Computed minimum direct gaps for crystals that contain sulfur

For this table we took 8 crystals that contain sulfur and ran WC calculations in Quantum ESPRESSO 7.5 to get their minimum direct gaps. The structures we used had already been relaxed with LDA, a different method from the one used here. Mean atomic mass was taken straight from the formula rather than from the calculations.

```
crystal             minimum direct gap (eV)  mean atomic mass (u)
MgHgS2 (R3m)                          0.681                    72
In2S3 (R-3c)                          0.885                    65
ZnCd6S7 (I-4m2)                       1.071                    69
LiBS2 (P3m1)                          1.287                    20
MgZn4S5 (R3m)                         2.232                    45
Sr2ZrHfS2O4 (I4/m)                    2.564                    57
Sr2ZrSnS2O4 (I4/m)                    3.040                    51
Na2H2SO (Pm)                          3.300                    16
```

- We saw mean atomic mass run against minimum direct gap in the main, so that a larger minimum direct gap usually went with a lower mean atomic mass.
- Sr2ZrHfS2O4 and LiBS2 were among the cases that broke the trend. With 2.564 eV, Sr2ZrHfS2O4 had a minimum direct gap that was larger than the 1.287 eV of LiBS2, and still its mean atomic mass of 57 u was higher than the 20 u of LiBS2.
- When we split the table, the 3 crystals that contain oxygen averaged a minimum direct gap of 2.968 eV and the rest one of 1.231 eV.